## Crystals that contain tin: calculated effective electron mass and minimum optical phonon frequency

Calculated with PBEsol in GPAW, the effective electron mass and minimum optical phonon frequency of 12 crystals that contain tin are collected in the table below.

| crystal | structure | electron mass (mₑ) | min. optical phonon at Γ (cm⁻¹) |
|---|---|---|---|
| SnSiO3 | cubic perovskite | 0.318 | −78 |
| HfTi2SnO8 | P2 | 1.218 | 106 |
| Sn3N4 | I-43d | 0.089 | 74 |
| Si3SnC4 | Pmm2 | 0.289 | 167 |
| Ag2SnBr6 | Fm-3m | 0.457 | −97 |
| Si3SnO8 | Cmmm | 0.354 | 173 |
| K4SnS4 | P-43m | 0.417 | 47 |
| Sr2HfSnO6 | C2/m | 0.381 | 73 |
| Mg2SiSnN4 | I-4 | 0.257 | 225 |
| TiGe2SnO6 | Fm-3m | 0.287 | −263 |
| ZrGe2SnO6 | Fm-3m | 0.296 | −260 |
| SnO2 | P4_2/mnm | 0.179 | 104 |

Across these crystals, minimum optical phonon frequency shows no clear dependence on effective electron mass. Close in effective electron mass (0.289 mₑ vs. 0.287 mₑ), Si3SnC4 and TiGe2SnO6 still differ clearly in minimum optical phonon frequency: 167 cm⁻¹ against −263 cm⁻¹.

Negative entries in the phonon frequency table denote imaginary frequencies. Any such entry means the structure is not stable in this form.